# Computed refractive index and maximum zone-centre phonon frequency without LO shift for a set of crystals that contain oxygen

In this example, 9 crystals that contain oxygen are compared. Their refractive index and maximum zone-centre phonon frequency without LO shift were calculated with PBEsol, using VASP.

\begin{tabular}{lrrr}
\hline
crystal & structure & long-wavelength refractive index & max. phonon at Γ, no LO shift (cm⁻¹) \\
\hline
LuVO4 & I4\_1/amd & 2.12 & 905.1 \\
ZrO2 & C2/m & 2.08 & 809.5 \\
KIO3 & P2\_1/m & 1.79 & 773.3 \\
Rb3VO8 & I-42m & 1.73 & 958.3 \\
KNbO3 & Amm2 & 2.36 & 574.2 \\
CaMgAl4O8 & F-43m & 1.80 & 803.4 \\
ThO2 & Pnma & 2.34 & 595.3 \\
MgAgBO3 & P6\_3/mmc & 2.02 & 1220.7 \\
ScIn3O6 & Cm & 2.19 & 637.0 \\
\hline
\end{tabular}

In general, the maximum zone-centre phonon frequency without LO shift tends to be lower where the refractive index is higher. This is a tendency, not a strict rule. An exception to this tendency is formed by LuVO4 and KIO3. The refractive index of LuVO4 is higher (2.12 against 1.79), yet its maximum zone-centre phonon frequency without LO shift (905.1 cm⁻¹) is higher than that of KIO3 (773.3 cm⁻¹). The lowest refractive index in this set, 1.73, belongs to Rb3VO8, and the highest refractive index, 2.36, belongs to KNbO3.